Results for films with (11-20) faces: mean nearest-neighbour distance and surface energy

We calculate mean nearest-neighbour distance and surface energy for 7 films with (11-20) faces with PET-MAD-S 1.6, running UPET 0.3.1, and list the results below.

```
crystal        crystal structure    film  mean nearest-neighbour distance (Å)  surface energy (J/m²)
WMoN(11-20)                  R3m   4.3 Å                                 1.96                    3.2
Sn2SeS(11-20)               R-3m   6.3 Å                                 2.72                    0.5
Bi(11-20)                   R-3m   9.2 Å                                 3.03                    0.3
LiNbS3(11-20)                R3c  12.6 Å                                 2.32                    0.3
NbCrC2(11-20)              P-6m2   4.4 Å                                 1.97                    3.0
NaNbO3(11-20)                R3c  11.0 Å                                 1.96                    1.0
CoSi2(11-20)           CdI2 type   4.2 Å                                 2.26                    1.4
```

We see a general tendency for a higher surface energy to go with a smaller mean nearest-neighbour distance. Not every pair follows the pattern. For NbCrC2(11-20) and NaNbO3(11-20), the surface energies are 3.0 J/m² and 1.0 J/m², so NbCrC2(11-20) has the higher surface energy, yet the mean nearest-neighbour distances are 1.97 Å and 1.96 Å, and the mean nearest-neighbour distance of NbCrC2(11-20) is the larger one.